### Density of states near the Fermi level and formation energy computed for crystals that contain nickel

GPAW was used to calculate density of states near the Fermi level and formation energy at the PBEsol level for 19 crystals that contain nickel, and the table reports the values obtained.

```
crystal             DOS within 0.2 eV of the Fermi level (states/eV per atom)  formation energy (eV/atom)
Mn5Ni2Pt3 (P4/mmm)                                                      0.674                     -0.0918
FeNi6Sb (P4/mmm)                                                        0.730                     -0.1173
Ni2PtMo3 (Cmmm)                                                         0.962                     -0.1044
TiNi2PdSi4 (Pm)                                                         0.479                     -0.5089
InNi2Sb (Pmn2_1)                                                        0.380                     -0.1972
Co4NiPt2 (C2/m)                                                         1.174                      0.0101
Ti3Al4Ni2 (C222)                                                        0.873                     -0.2021
NiPd4PtSi3 (Pm)                                                         0.245                     -0.6557
Nb6ZnNi (Pm-3)                                                          1.395                     -0.0411
Zn2GaNi3 (P4/mmm)                                                       0.490                     -0.3245
Al4CoNiRh2 (I4mm)                                                       0.445                     -0.8106
Ni2SiGe (Pmm2)                                                          0.303                     -0.3854
NiPtRhRu (Pmmm)                                                         1.678                      0.0879
LaNiCu4 (Cmmm)                                                          0.535                     -0.1808
Fe2Ni2PdPt3 (Pmmm)                                                      0.860                     -0.1533
Co3Ni3CuPt (P-4m2)                                                      1.150                      0.0190
Al3NiCuRu (P4mm)                                                        0.380                     -0.5376
Ni3Pb2O2 (R-3m)                                                         0.433                     -0.4160
MnCo2Ni5 (Cmmm)                                                         1.190                      0.0027
```

Of all entries, NiPtRhRu has the highest formation energy, 0.0879 eV/atom, and Al4CoNiRh2 the lowest, -0.8106 eV/atom. Crystals with a higher formation energy mostly have a higher density of states near the Fermi level as well. Compare Ni2SiGe (formation energy -0.3854 eV/atom, density of states near the Fermi level 0.303 states/eV per atom) with Al4CoNiRh2 (formation energy -0.8106 eV/atom, density of states near the Fermi level 0.445 states/eV per atom). Here the crystal with the higher formation energy has the lower density of states near the Fermi level. InNi2Sb and TiNi2PdSi4 also run counter to the tendency. Of the two, InNi2Sb has the higher formation energy (-0.1972 eV/atom versus -0.5089 eV/atom), while its density of states near the Fermi level is lower (0.380 states/eV per atom versus 0.479 states/eV per atom). Of the crystals in the table, 3 contain aluminium. Their mean formation energy is -0.5168 eV/atom, compared with -0.1910 eV/atom for the others.